Crystals with the zinc-blende structure: volume per atom, density and band gap

The table covers 15 crystals with the zinc-blende structure. Its columns give the volume per atom, density and band gap, computed with rVV10 in VASP. Unlike the other values, the mean atomic mass is simply worked out from the formula.

<table>
<tr><th>crystal</th><th>volume per atom (Å³)</th><th>density (g/cm³)</th><th>band gap (eV)</th><th>mean atomic mass (u)</th></tr>
<tr><td>HgS</td><td>27.40</td><td>7.050</td><td>0.0</td><td>116</td></tr>
<tr><td>PtSi</td><td>20.55</td><td>9.018</td><td>0.0</td><td>112</td></tr>
<tr><td>AlSb</td><td>30.71</td><td>4.021</td><td>1.0</td><td>74</td></tr>
<tr><td>GaAs</td><td>24.29</td><td>4.943</td><td>0.0</td><td>72</td></tr>
<tr><td>CdS</td><td>26.29</td><td>4.563</td><td>0.8</td><td>72</td></tr>
<tr><td>SnO</td><td>20.77</td><td>5.385</td><td>0.0</td><td>67</td></tr>
<tr><td>InN</td><td>16.36</td><td>6.536</td><td>0.0</td><td>64</td></tr>
<tr><td>GeS</td><td>28.52</td><td>3.047</td><td>0.0</td><td>52</td></tr>
<tr><td>AlAs</td><td>23.94</td><td>3.534</td><td>1.5</td><td>51</td></tr>
<tr><td>ZnS</td><td>20.33</td><td>3.979</td><td>1.8</td><td>49</td></tr>
<tr><td>GaN</td><td>12.01</td><td>5.786</td><td>1.3</td><td>42</td></tr>
<tr><td>ZnN</td><td>12.24</td><td>5.384</td><td>0.0</td><td>40</td></tr>
<tr><td>MgS</td><td>22.94</td><td>2.040</td><td>3.2</td><td>28</td></tr>
<tr><td>AlN</td><td>10.75</td><td>3.165</td><td>3.4</td><td>20</td></tr>
<tr><td>BN</td><td>6.01</td><td>3.427</td><td>4.7</td><td>12</td></tr>
</table>

Look at this series, where one element moves down a group: BN 4.7 eV, AlN 3.4 eV, GaN 1.3 eV, InN 0.0 eV. The band gap falls at every step. Compare the band gap with the mean atomic mass. In most cases the crystal whose band gap is larger has the lower mean atomic mass. Compare AlSb and GeS. AlSb has the larger band gap, 1.0 eV against 0.0 eV. But its mean atomic mass, 74 u, is higher than the 52 u of GeS.